Minimum direct gaps across crystals of space group Cm

Using VASP with rSCAN, we obtained the minimum direct gaps of 7 crystals of space group Cm, listed in the table below. All crystals entered the calculations in structures previously relaxed with PBEsol. Mean atomic masses are taken from the formulas and do not depend on the calculations.

<table>
<tr><th>crystal</th><th>mean atomic mass (u)</th><th>minimum direct gap (eV)</th></tr>
<tr><td>Al3Ga3InN7</td><td>36</td><td>2.3</td></tr>
<tr><td>Al3Ga3InP7</td><td>44</td><td>1.9</td></tr>
<tr><td>AlIn3N4</td><td>53</td><td>0.8</td></tr>
<tr><td>Al3Ga3InAs7</td><td>66</td><td>1.3</td></tr>
<tr><td>GaAlSb2</td><td>85</td><td>0.7</td></tr>
<tr><td>Al3Ga3InSb7</td><td>90</td><td>0.9</td></tr>
<tr><td>Ga5InSb6</td><td>99</td><td>0.1</td></tr>
</table>

At the top of the minimum direct gap range stands Al3Ga3InN7 with 2.3 eV. At the bottom stands Ga5InSb6 with 0.1 eV. As the mean atomic mass grows, the minimum direct gap tends to fall, though not in every case. Compare Al3Ga3InAs7 and AlIn3N4: the mean atomic mass is 66 u for Al3Ga3InAs7 and 53 u for AlIn3N4, while the minimum direct gap is 1.3 eV and 0.8 eV. Against the tendency, the minimum direct gap of Al3Ga3InAs7 is larger. The series Al3Ga3InN7 2.3 eV, Al3Ga3InP7 1.9 eV, Al3Ga3InAs7 1.3 eV, Al3Ga3InSb7 0.9 eV replaces one element by the next heavier one in its group. The minimum direct gap drops each time. The mean minimum direct gap is 0.6 eV for the 3 crystals that contain antimony and 1.6 eV for the remaining ones.